# Calculated estimated Vickers hardness, transverse speed of sound and lattice parameter c of crystals of space group P31m that contain phosphorus

The table lists the estimated Vickers hardness, transverse speed of sound and lattice parameter c of 7 crystals of space group P31m that contain phosphorus, calculated with SevenNet-0 in SevenNet 0.13.0.

| crystal | estimated Vickers hardness (GPa) | transverse speed of sound (km/s) | c (Å) |
|---|---|---|---|
| In6Sb2AsP3 | 2 | 1.7 | 7.28 |
| In6SbAs2P3 | 3 | 1.9 | 7.14 |
| Al3In3Sb2As3P | 3 | 2.1 | 7.00 |
| Al3In3SbAs3P2 | 3 | 2.3 | 6.88 |
| Al3GaIn2P6 | 5 | 3.0 | 6.52 |
| Al5GaAs3P3 | 5 | 3.2 | 6.51 |
| Al3GaIn2P5N | 5 | 2.9 | 6.33 |

Crystals with a higher estimated Vickers hardness mostly have a smaller lattice parameter c. The lattice parameter c ranges from 6.33 Å for Al3GaIn2P5N to 7.28 Å for In6Sb2AsP3. The 3 crystals that contain gallium have a mean lattice parameter c of 6.45 Å. For the others, the mean is 7.08 Å.